Using VASP 6.6.1 at the PBE level, the density and mean nearest-neighbour distance were worked out for 9 crystals of space group C2/m that contain bismuth, as the table shows. No calculation was needed for the mean atomic mass, which followed from each formula.

| crystal | mean atomic mass (u) | density (g/cm³) | mean nearest-neighbour distance (Å) |
|---|---|---|---|
| NiBi2 | 158.88 | 10.810 | 2.715 |
| Bi | 208.98 | 10.192 | 3.203 |
| Pd3BiSbSe2 | 115.42 | 8.731 | 2.577 |
| GaBiO3 | 65.34 | 7.838 | 2.052 |
| BaBiO3 | 78.86 | 7.673 | 2.286 |
| LiHf2BiO6 | 66.89 | 7.197 | 2.032 |
| TaPb2BiS6 | 99.67 | 6.489 | 2.577 |
| Pb2BiAsS6 | 89.07 | 5.889 | 2.577 |
| Ba2PbBiS6 | 88.32 | 5.121 | 2.786 |

Broadly, the crystals with the larger mean nearest-neighbour distances were also those with the higher mean atomic masses. The tendency did not hold for Ba2PbBiS6 and Pd3BiSbSe2. Although Ba2PbBiS6 had the larger mean nearest-neighbour distance, 2.786 Å against 2.577 Å, its mean atomic mass was lower (88.32 u against 115.42 u). At one end of the range was Bi, with a mean nearest-neighbour distance of 3.203 Å. At the other was LiHf2BiO6, with 2.032 Å. Calculations with PBE tend to produce slightly too large volumes, which makes the densities come out slightly low. These results did not reveal which crystals could be made in practice. Some of them existed only on paper.